This table reports calculated surface energy and mean nearest-neighbour distance for 13 films with (010) faces. The calculations were made with SevenNet-0 in SevenNet.

```
crystal          crystal structure    film  surface energy (J/m²)  mean nearest-neighbour distance (Å)
InTe(010)                     C2/m   6.7 Å                  0.220                                 2.96
Ga4Sb3As(010)                   Cm   8.5 Å                  0.379                                 2.56
GaIn2SbAs2(010)               Imm2  19.6 Å                  0.457                                 2.59
FeTe2(010)                    Pnnm  12.5 Å                  0.572                                 2.51
Sc2InN3(010)                  Immm   6.8 Å                  0.933                                 2.24
YScAlInN4(010)                  Cm   7.0 Å                  0.992                                 1.98
MgZn3O4(010)                    Cm   4.9 Å                  1.026                                 1.92
AlAsN2O(010)                    Cc  11.6 Å                  1.442                                 1.75
CoRhAs(010)                   Pnma   7.6 Å                  1.485                                 2.36
SiO2(010)                   Pna2_1  10.6 Å                  1.883                                 1.60
ZrHfCN(010)                 P2_1/m   8.1 Å                  2.581                                 2.20
Ta5NbC6(010)                  C2/m  14.3 Å                  2.756                                 2.19
VMnAlB2(010)                  Amm2   4.4 Å                  2.884                                 2.02
```

The surface energy ranges from 0.220 J/m² for InTe(010) to 2.884 J/m² for VMnAlB2(010). Crystals with a higher surface energy mostly have a smaller mean nearest-neighbour distance. The tendency does not hold for ZrHfCN(010) and MgZn3O4(010). The surface energy is 2.581 J/m² for ZrHfCN(010) and 1.026 J/m² for MgZn3O4(010), so it is higher for ZrHfCN(010), whereas the mean nearest-neighbour distance of ZrHfCN(010) (2.20 Å) is larger than that of MgZn3O4(010) (1.92 Å). Ta5NbC6(010) and AlAsN2O(010) also depart from the tendency. Although the surface energy of Ta5NbC6(010) is higher, at 2.756 J/m² compared with 1.442 J/m² for AlAsN2O(010), its mean nearest-neighbour distance (2.19 Å) is larger than that of AlAsN2O(010) (1.75 Å).